**Results: volume per atom and density for crystals of two elements**

The table below lists the volume per atom and density of 14 crystals of two elements, which I calculated with PBE in VASP. Unlike the other columns, the mean atomic mass follows directly from the formula.

```
crystal,structure,volume per atom (Å³),density (g/cm³),mean atomic mass (u)
CaB2,P2/m,12.2,2.8,20.6
Sc2F3,P-3m1,12.6,3.9,29.4
SnH3,R-3c,15.5,3.3,30.4
CuF2,CdI2 type,14.1,4.0,33.8
MnO,P6_3/mmc,11.1,5.3,35.5
RbNa2,R-3m,54.0,1.3,43.8
Li3Os,P-3m1,15.1,5.8,52.8
TaSi5,Cm,15.1,5.9,53.6
CsO2,I4/mmm,24.6,3.7,55.0
Al2As3,P-3m1,19.3,4.8,55.7
Ru3B2,P4/mmm,13.3,8.1,65.0
InRu3,R-3c,15.9,10.9,104.5
W2S,P6/mmm,16.8,13.2,133.2
TiPt3,Cu3Au type,15.4,17.1,158.3
```

Of all entries, TiPt3 comes out with the highest density (17.1 g/cm³). The lowest density is that of RbNa2, at 1.3 g/cm³. On the whole, the mean atomic mass is higher where the density is higher.

Sc2F3 and RbNa2 go against this. Sc2F3 has the higher density of the two, 3.9 g/cm³ compared with 1.3 g/cm³, but its mean atomic mass, 29.4 u, is lower than the 43.8 u of RbNa2. Although the atoms of RbNa2 are heavier than those of Sc2F3, RbNa2 is less dense. The reason is the volume per atom: 54.0 Å³ for RbNa2 against 12.6 Å³ for Sc2F3. Density is mean atomic mass divided by that volume. I expect slightly too low densities, since PBE usually puts the volumes slightly above measured values.